Listed here are the Young's modulus and minimum optical phonon frequency of 11 crystals of three elements, as obtained from PBEsol calculations run in VASP.

| crystal | structure | Young's modulus (GPa) | min. optical phonon at Γ (cm⁻¹) |
|---|---|---|---|
| Sc4AlN5 | C2/m | 382 | 206.6 |
| LiGaC | half-Heusler | 284 | 436.6 |
| GaIn2N3 | P-3m1 | 244 | 105.9 |
| IrWO5 | Amm2 | 239 | 74.8 |
| TiTaSi2 | P-6m2 | 173 | 134.8 |
| CaNi2As2 | I4/mmm | 117 | 42.5 |
| ZrIrSi3 | I4mm | 100 | 84.5 |
| Ga2InSb3 | C222 | 65 | 41.7 |
| TiAg4S4 | I-42m | 38 | 16.6 |
| Mg2TeSe | I-42d | 36 | 58.6 |
| MgAg6Cl8 | Fm-3m | 24 | 32.0 |

The highest Young's modulus in the table belongs to Sc4AlN5, at 382 GPa. The lowest belongs to MgAg6Cl8, at 24 GPa. If one sorts the crystals by Young's modulus, the minimum optical phonon frequency mostly increases along with it: a higher Young's modulus tends to come with a higher minimum optical phonon frequency. The tendency does not hold for Ga2InSb3 and Mg2TeSe. With 65 GPa against 36 GPa, Ga2InSb3 has the higher Young's modulus, but with 41.7 cm⁻¹ against 58.6 cm⁻¹, its minimum optical phonon frequency is lower.